The table lists the shear modulus, volume per atom, formation energy and density of 8 crystals that contain aluminium, calculated with PET-OMat-S in UPET.

```
crystal            shear modulus (GPa)  volume per atom (Å³)  formation energy (eV/atom)  density (g/cm³)
Al5GaSb4AsP (Pm)                  31.7                  27.3                     -0.2422            4.049
Ce2Al2SiGe (Imm2)                 51.9                  21.8                     -0.5927            5.518
Sc4AlInIr2 (Pmmm)                 42.0                  19.0                     -0.7340            7.707
Al2Cu3Ag3 (Pmm2)                  28.2                  14.9                     -0.0606            7.941
TaAlC2 (P6_3mc)                   66.6                  13.3                     -0.0275            7.260
AlNi6Bi (Pmm2)                    44.0                  12.6                     -0.0928            9.680
ScAlIn2N4 (P2/m)                 101.1                  11.5                     -0.5548            6.433
ScAlB4 (Pmmm)                    141.1                   9.2                     -0.4575            3.480
```

Crystals with a higher shear modulus tend to have a smaller volume per atom, though not without exception. Ce2Al2SiGe and Al2Cu3Ag3 depart from this pattern. The shear modulus is higher for Ce2Al2SiGe (51.9 GPa) than for Al2Cu3Ag3 (28.2 GPa), yet the volume per atom of Ce2Al2SiGe, at 21.8 Å³, is larger than the 14.9 Å³ found for Al2Cu3Ag3. The mean shear modulus is 94.7 GPa for the 3 crystals that contain scandium and 44.5 GPa for the others. Of the crystals in the table, ScAlB4 has the highest shear modulus, 141.1 GPa, and Al2Cu3Ag3 the lowest shear modulus, 28.2 GPa.